# Computed work function and density of states near the Fermi level, films that contain germanium

For 14 films that contain germanium, work function and density of states near the Fermi level were calculated with LDA, using VASP. The results are collected below. Before these calculations, the structures were relaxed with r2SCAN.

```
crystal,crystal structure,film,work function (eV),DOS within 0.2 eV of the Fermi level (states/eV per atom)
CoPtSiGe(010),Pmc2_1,12.1 Å,4.97,0.368
MoSiGe(010),Fdd2,6.6 Å,4.55,0.676
ZrTiSi2Ge2(100),C2,8.7 Å,4.28,0.501
TiTa2Si3Ge3(001),C2,6.7 Å,4.57,0.935
Cu2GeSe3(010),Imm2,5.8 Å,5.11,0.255
GeC(001),rock salt,19.5 Å,4.80,0.392
Pd2SiGe(010),Pmc2_1,18.5 Å,4.65,0.378
NiPdSiGe(001),P2_1,16.7 Å,4.75,0.412
CaSiGe(11-20),R3m,11.7 Å,3.32,0.277
CaPd2Ge2(100),I4/mmm,6.4 Å,4.18,0.549
LaRhGe3(100),I4mm,6.6 Å,4.20,0.383
WMoSi3Ge(010),Amm2,4.6 Å,4.67,0.656
TiSiGe(010),Fdd2,4.3 Å,4.45,0.815
VGe2(11-20),P6_222,4.0 Å,4.73,0.736
```

The highest density of states near the Fermi level belongs to TiTa2Si3Ge3(001) with 0.935 states/eV per atom, the lowest density of states near the Fermi level to Cu2GeSe3(010) with 0.255 states/eV per atom. No consistent trend connects the densities of states near the Fermi level to the work functions in this set. NiPdSiGe(001) and VGe2(11-20) nearly match in work function (4.75 eV and 4.73 eV), whereas their densities of states near the Fermi level stand clearly apart at 0.412 states/eV per atom and 0.736 states/eV per atom. Averaged over the 3 crystals that contain titanium, the density of states near the Fermi level is 0.750 states/eV per atom. For the remaining crystals it is 0.462 states/eV per atom.